Here are the calculated minimum direct gaps of 7 crystals that contain copper. Method: HSE06+D3(BJ), run in the unnamed plane-wave code. The relaxed structures come from PBE. Unlike the other columns, the mean atomic mass follows directly from the formula.

\begin{tabular}{lrr}
\hline
crystal & mean atomic mass (u) & minimum direct gap (eV) \\
\hline
AlCuO2 (P6\_3/mmc) & 31 & 4.038 \\
GaCuO2 (P6\_3/mmc) & 41 & 3.534 \\
InCuO2 (R-3m) & 53 & 2.408 \\
GaCuSe2 (I-42d) & 73 & 1.108 \\
CsCuAuCl3 (Ama2) & 83 & 2.400 \\
CsCuAuBr3 (Ama2) & 106 & 2.267 \\
CsCuAuI3 (Ama2) & 129 & 2.208 \\
\hline
\end{tabular}

The mean atomic mass and the minimum direct gap mostly run against each other: a higher mean atomic mass usually means a smaller minimum direct gap. CsCuAuBr3 is an exception. Its mean atomic mass is higher than that of GaCuSe2 (106 u against 73 u), but its minimum direct gap is larger (2.267 eV against 1.108 eV).

For the 3 crystals that contain oxygen, the minimum direct gap averages 3.327 eV. The remaining crystals average 1.996 eV. Across the table, the minimum direct gap ranges from 1.108 eV for GaCuSe2 to 4.038 eV for AlCuO2. The series CsCuAuCl3 2.400 eV, CsCuAuBr3 2.267 eV, CsCuAuI3 2.208 eV shows the minimum direct gap decreasing steadily down the group.